Calculated maximum zone-centre phonon frequency without LO shift and product of resistivity and mean free path of crystals of space group P-3m1

Listed are 10 crystals of space group P-3m1 with their maximum zone-centre phonon frequency without LO shift and product of resistivity and mean free path, each calculated with PBEsol in VASP.

```
crystal   max. phonon at Γ, no LO shift (cm⁻¹)  resistivity × mean free path (×10⁻¹⁶ Ω m²)
CrMoC2                                   732.5                                       10.69
HfMo2C3                                  672.6                                        9.43
Ir3Si2                                   391.9                                       12.96
Ti3MoGe2                                 306.2                                       13.12
SrSi2Sn2                                 268.1                                       25.72
Y3Mg2Sn                                  235.3                                       25.96
Y3Mg2In                                  231.6                                       21.29
In2CuAg                                  201.8                                        8.10
Ga3Ag2                                   171.7                                        9.11
Ag2AuSb                                  162.2                                       10.08
```

No evident pattern links the maximum zone-centre phonon frequency without LO shift to the product of resistivity and mean free path among these crystals. No crystal in the table exceeds the product of resistivity and mean free path of Y3Mg2Sn (25.96 ×10⁻¹⁶ Ω m²), and none falls below that of In2CuAg (8.10 ×10⁻¹⁶ Ω m²). Averaged over the 3 crystals that contain silver, the product of resistivity and mean free path is 9.10 ×10⁻¹⁶ Ω m², against 17.02 ×10⁻¹⁶ Ω m² for the rest.